## Computed volume per atom, longitudinal speed of sound and shear modulus for crystals of space group I4/mmm

Calculations with LDA, carried out in SIESTA, provided the volume per atom, longitudinal speed of sound and shear modulus of the 8 crystals of space group I4/mmm given in the table.

<table>
<tr><th>crystal</th><th>volume per atom (Å³)</th><th>longitudinal speed of sound (km/s)</th><th>shear modulus (GPa)</th></tr>
<tr><td>TaAl3</td><td>15.1</td><td>6.47</td><td>116</td></tr>
<tr><td>VAl3</td><td>14.0</td><td>8.49</td><td>111</td></tr>
<tr><td>CoSi2</td><td>11.5</td><td>7.50</td><td>85</td></tr>
<tr><td>SnPb2TeSe2</td><td>29.0</td><td>3.49</td><td>30</td></tr>
<tr><td>Li3BrCl2</td><td>16.8</td><td>5.00</td><td>26</td></tr>
<tr><td>TiH2</td><td>6.8</td><td>6.84</td><td>22</td></tr>
<tr><td>Li3ICl2</td><td>19.2</td><td>4.37</td><td>21</td></tr>
<tr><td>Sn</td><td>26.2</td><td>3.17</td><td>13</td></tr>
</table>

Where the longitudinal speed of sound is higher, the volume per atom is mostly smaller. An exception to this trend is VAl3: its longitudinal speed of sound is higher than that of TiH2 (8.49 km/s vs 6.84 km/s), yet its volume per atom is larger (14.0 Å³ vs 6.8 Å³). The longitudinal speed of sound is highest for VAl3 (8.49 km/s) and lowest for Sn (3.17 km/s).